Here we look at 10 crystals that contain potassium. Their minimum optical phonon frequency, elastic constant C11 and bulk modulus, given in the table, come from calculations with SevenNet-l3i5 carried out in SevenNet.

| crystal | structure | min. optical phonon at Γ (cm⁻¹) | C11 (GPa) | bulk modulus (GPa) |
|---|---|---|---|---|
| KTlI2 | P-3m1 | 32.4 | 15 | 13 |
| KTlBr2 | P-3m1 | 32.0 | 21 | 15 |
| KTlCl2 | P-3m1 | 25.7 | 23 | 16 |
| Rb3K3Au2O2 | P-4m2 | 30.2 | 36 | 18 |
| CsKSn2Br6 | P4/mmm | −36.5 | 42 | 19 |
| K2CaF4 | I4/mmm | −28.6 | 80 | 36 |
| KNa2AsO4 | I-42m | 93.1 | 90 | 40 |
| RbKMg2F6 | Fm-3m | 107.3 | 116 | 65 |
| KBe2BCl2O3 | R32 | 73.1 | 157 | 48 |
| K3Ta2NbO9 | P-3m1 | −128.7 | 319 | 181 |

- There is a general tendency for the bulk modulus to be higher in crystals whose elastic constant C11 is higher, even if not every pair follows it.
- One exception is KBe2BCl2O3 compared with RbKMg2F6. Its elastic constant C11 of 157 GPa exceeds the 116 GPa of RbKMg2F6, while its bulk modulus of 48 GPa is lower than the 65 GPa of RbKMg2F6.
- The elastic constant C11 is highest for K3Ta2NbO9, at 319 GPa, and lowest for KTlI2, at 15 GPa.
- Averaging the elastic constant C11 over the 4 crystals that contain oxygen gives 150 GPa, compared with 50 GPa for the rest.
- Consider KTlCl2 23 GPa, KTlBr2 21 GPa, KTlI2 15 GPa. Here one element moves down its group while the rest stays the same, and the elastic constant C11 drops with every step.

A reader working through the table will find that a few phonon frequencies are negative. Each of these represents an imaginary frequency, and so the corresponding structure is not stable in this form.